Calculations with HSE06@PBE, carried out in GPAW, yielded the band gaps of the 10 crystals of space group Pmn2_1 shown in the table. The crystal structures had previously been relaxed with PBEsol. Unlike the other columns, the mean atomic mass is derived directly from the formula rather than calculated.

```
crystal     mean atomic mass (u)  band gap (eV)
AlHO2                       15.0           7.98
Li3AsO4                     20.0           6.15
HfSiO4                      45.1           4.88
MgHf2CdO6                   59.0           4.82
AlGaO3                      28.9           4.34
ZrWO5                       50.7           2.70
Ga3InN4                     47.5           2.18
Ba2CdHgTe4                 137.3           1.62
ZnAg2SnS4                   66.0           1.38
CdHgS2                      94.3           1.22
```

A larger band gap is in general accompanied by a lower mean atomic mass. An exception is formed by MgHf2CdO6 and Ga3InN4: MgHf2CdO6 has the larger band gap (4.82 eV against 2.18 eV), yet its mean atomic mass is higher (59.0 u against 47.5 u). Averaged over the 6 crystals that contain oxygen, the band gap is 5.15 eV, compared with 1.60 eV for the rest of the table.